Gap between filled and empty levels and maximum atomic spin moment for a set of point defects in crystals that contain scandium

Below are calculated values of gap between filled and empty levels and maximum atomic spin moment for 8 point defects in crystals that contain scandium. The calculations used PBE in VASP. r2SCAN was used for the preceding structure relaxation.

| crystal | crystal structure | defect | gap between filled and empty levels (eV) | max. spin moment of an atom (μB) |
|---|---|---|---|---|
| ScN | zinc blende | Cd-doped, cell of 32 atoms | 0.0 | 0.095 |
| Sc2GaIn2N5 | Cm | N vacancy (site 2 of 5), cell of 29 atoms | 0.0 | 0.103 |
| Sc2AlGaO6 | Cm | Cl-doped, cell of 40 atoms | 0.1 | 0.307 |
| ScTaSi2O8 | I-4m2 | Sb-doped, cell of 36 atoms | 0.1 | 0.187 |
| ScInSi2O7 | C2 | Sn-doped, cell of 44 atoms | 0.1 | 0.389 |
| ScAlO3 | R3c | 12.5% Pb | 0.2 | 0.266 |
| ScAlN2 | Pna2_1 | Al vacancy, cell of 31 atoms | 0.3 | 0.425 |
| ScAl2N3 | P6_3mc | 4.17% C | 0.4 | 0.324 |

The 4 crystals that contain aluminium have a mean gap between filled and empty levels of 0.2 eV. The others have a mean of 0.1 eV. A larger gap between filled and empty levels usually goes with a larger maximum atomic spin moment here. This is a tendency, not a strict rule. ScAlO3 with 12.5% Pb and Sn-doped ScInSi2O7 do not fit the tendency. The gap between filled and empty levels is 0.2 eV for ScAlO3 with 12.5% Pb and 0.1 eV for Sn-doped ScInSi2O7. The maximum atomic spin moment is 0.266 μB for ScAlO3 with 12.5% Pb and 0.389 μB for Sn-doped ScInSi2O7, so the maximum atomic spin moment of ScAlO3 with 12.5% Pb is smaller.